### Films with (0001) faces compared by mean nearest-neighbour distance and surface energy

This table covers 16 films with (0001) faces and gives mean nearest-neighbour distance and surface energy for each. The values come from SevenNet-0 calculations run in SevenNet.

| crystal | crystal structure | film | mean nearest-neighbour distance (Å) | surface energy (J/m²) |
|---|---|---|---|---|
| Ru3Re(0001) | P6_3/mmc | 4.3 Å | 2.581 | 2.222 |
| SiO2(0001) | P3_221 | 5.5 Å | 1.582 | 2.219 |
| Co(0001) | hcp | 10.1 Å | 2.486 | 1.784 |
| Zr(0001) | P6/mmm | 11.4 Å | 2.928 | 1.570 |
| TaSi2(0001) | P6_222 | 8.8 Å | 2.552 | 1.541 |
| CrSi2(0001) | P6_222 | 4.2 Å | 2.412 | 1.522 |
| FeCo2(0001) | P-3m1 | 6.1 Å | 2.382 | 1.424 |
| Ni3Sn(0001) | P6_3/mmc | 4.2 Å | 2.496 | 1.236 |
| Al3Pd2(0001) | P-3m1 | 10.4 Å | 2.546 | 1.233 |
| Y2O3(0001) | R-3c | 5.1 Å | 2.117 | 1.220 |
| Gd2O3(0001) | P-3m1 | 11.7 Å | 2.325 | 0.785 |
| Nb3S4(0001) | P6_3/m | 6.7 Å | 2.425 | 0.773 |
| ScCd3(0001) | P6_3/mmc | 9.8 Å | 3.073 | 0.664 |
| Sc2O3(0001) | P-3m1 | 5.6 Å | 2.130 | 0.403 |
| Fe2S3(0001) | R-3c | 7.0 Å | 2.260 | 0.293 |
| K2O(0001) | P-3 | 13.6 Å | 2.649 | -0.201 |

No crystal in the table exceeds ScCd3(0001) in mean nearest-neighbour distance, at 3.073 Å. None falls below SiO2(0001), at 1.582 Å. In this table the mean nearest-neighbour distance neither rises nor falls with the surface energy in any clear way. The surface energy of Ru3Re(0001) is 2.222 J/m², that of SiO2(0001) is 2.219 J/m², nearly the same. The mean nearest-neighbour distance is 2.581 Å for Ru3Re(0001) but 1.582 Å for SiO2(0001).